Density and volume per atom for a set of crystals of space group P2_1/c

The table below lists the density and volume per atom of 15 crystals of space group P2_1/c, as calculated with MACE-MPA-0 in MACE 0.3.16. The mean atomic mass in the table is not a result of the calculations. It follows directly from the chemical formula.

| crystal | density (g/cm³) | mean atomic mass (u) | volume per atom (Å³) |
|---|---|---|---|
| IrWO4 | 10.473 | 73 | 11.63 |
| TaRuO4 | 9.072 | 58 | 10.56 |
| TaRuSe4 | 8.374 | 100 | 19.76 |
| CoSb2 | 8.159 | 101 | 20.52 |
| FeAsSe | 7.365 | 70 | 15.76 |
| TaRuS4 | 6.755 | 68 | 16.81 |
| WO3 | 6.714 | 58 | 14.33 |
| SnSiO4 | 5.758 | 35 | 10.13 |
| CuTe2Br | 5.352 | 100 | 30.92 |
| CaMg2WO6 | 5.100 | 37 | 12.00 |
| Ca3WO6 | 4.966 | 40 | 13.38 |
| GeTe2O6 | 4.890 | 47 | 15.99 |
| TiVO4 | 4.269 | 27 | 10.56 |
| Na2ZnO2 | 3.464 | 29 | 13.75 |
| LiCoF4 | 3.359 | 24 | 11.69 |

Of the crystals in the table, CuTe2Br has the largest volume per atom, at 30.92 Å³, and SnSiO4 the smallest, at 10.13 Å³. On the whole, crystals with a larger volume per atom also have a higher mean atomic mass. Consider, as a counterexample, Na2ZnO2 and TaRuO4. The volume per atom is 13.75 Å³ for Na2ZnO2 and 10.56 Å³ for TaRuO4, whereas the mean atomic mass is 29 u and 58 u, so the mean atomic mass of Na2ZnO2 is lower despite its larger volume per atom. GeTe2O6 and IrWO4 provide another counterexample. With 15.99 Å³ against 11.63 Å³, GeTe2O6 has the larger volume per atom of the two, but its mean atomic mass, 47 u, is lower than the value of 73 u for IrWO4. The series TaRuO4 10.56 Å³, TaRuS4 16.81 Å³, TaRuSe4 19.76 Å³ differs only in one element, taken from successive rows of the same group. Along it, the volume per atom increases throughout. The crystals IrWO4 and LiCoF4 have nearly the same volume per atom (11.63 Å³ and 11.69 Å³) but clearly different mean atomic masses (73 u and 24 u). The 9 crystals that contain oxygen have a mean volume per atom of 12.48 Å³, the others one of 19.24 Å³.